We calculated the Poisson's ratio, formation energy and density of 15 crystals that contain scandium with PET-OMAD-S, using UPET. The results are listed below.

```
crystal              Poisson's ratio  formation energy (eV/atom)  density (g/cm³)
YSc6GaN8 (C2)                  0.218                       -1.77              4.9
ScTaIn2As2 (F222)              0.281                       -0.25              8.9
YSc2AlN4 (Pmmm)                0.219                       -1.73              4.8
ScNbTe2 (P-3m1)                0.244                       -0.67              7.3
Sc3Ga2InN6 (C2/c)              0.269                       -1.03              6.0
Sc2GaAg (P4/mmm)               0.320                       -0.49              5.9
Sc6AlInN8 (P-42m)              0.354                       -1.45              3.9
YScAlN3 (Cm)                   0.253                       -1.62              5.0
YSc2Al2N5 (R3m)                0.225                       -1.63              4.7
LiSc3Pd4 (Im-3m)               0.372                       -0.79              7.2
ScSe (rock salt)               0.309                       -1.70              5.2
ScNbSiGeTe8 (Cm)               0.246                       -0.38              6.4
ScTe (NiAs type)               0.320                       -1.24              5.8
NaLiSc2Te4 (P4/mmm)            0.262                       -1.05              5.1
Sc2AlIn2N5 (R3m)               0.240                       -0.98              6.2
```

There is a tendency for the formation energy to be higher when the density is higher. YSc6GaN8 and Sc6AlInN8 run counter to this tendency. The density of YSc6GaN8 (4.9 g/cm³) exceeds that of Sc6AlInN8 (3.9 g/cm³), whereas the formation energy of YSc6GaN8 (-1.77 eV/atom) is lower than that of Sc6AlInN8 (-1.45 eV/atom). ScTaIn2As2 has the highest density in the table, 8.9 g/cm³, and Sc6AlInN8 has the lowest density, 3.9 g/cm³. Averaged over the 7 crystals that contain nitrogen, the density is 5.1 g/cm³. For the rest it is 6.5 g/cm³. With a density of 5.2 g/cm³ for ScSe and 5.1 g/cm³ for NaLiSc2Te4, the two are close, yet their formation energies differ: -1.70 eV/atom against -1.05 eV/atom.